**Log entry, crystals of space group P1: longitudinal speed of sound, Poisson's ratio and bulk modulus**

What follows are 12 crystals of space group P1 with their longitudinal speed of sound, Poisson's ratio and bulk modulus. Every value comes from our own MACE-MPA-0 calculations in MACE 0.3.16.

| crystal | longitudinal speed of sound (km/s) | Poisson's ratio | bulk modulus (GPa) |
|---|---|---|---|
| Si22SnC | 7.21 | 0.255 | 75.2 |
| Mg4Se3S5 | 4.73 | 0.341 | 46.4 |
| Ba3GeSnB6O16 | 4.87 | 0.305 | 66.0 |
| ScAlB2N4 | 8.34 | 0.330 | 128.9 |
| MgZnCd2TeSe3 | 3.64 | 0.330 | 42.2 |
| Ba4Si3GeO12 | 4.51 | 0.274 | 52.1 |
| Mg4SiGe3N8 | 7.55 | 0.301 | 132.9 |
| HfSi2GeO8 | 7.60 | 0.284 | 203.9 |
| Sc2TaNbO8 | 6.64 | 0.305 | 155.2 |
| TiGe3As4O2 | 3.17 | 0.232 | 22.7 |
| Li2Sc2SiGe3O12 | 6.59 | 0.314 | 101.4 |
| Ru2Os2GeSn3 | 4.56 | 0.296 | 160.4 |

If you sort by bulk modulus, you will see the longitudinal speed of sound climb along with it for most of the crystals, though not for every one. An exception to watch for is Ru2Os2GeSn3. Its bulk modulus of 160.4 GPa is above the 75.2 GPa of Si22SnC, and still its longitudinal speed of sound (4.56 km/s) is lower than that of Si22SnC (7.21 km/s). The longitudinal speed of sound ranges from 3.17 km/s for TiGe3As4O2 up to 8.34 km/s for ScAlB2N4. The mean longitudinal speed of sound is 7.19 km/s among the 3 crystals that contain scandium and 5.32 km/s among the rest.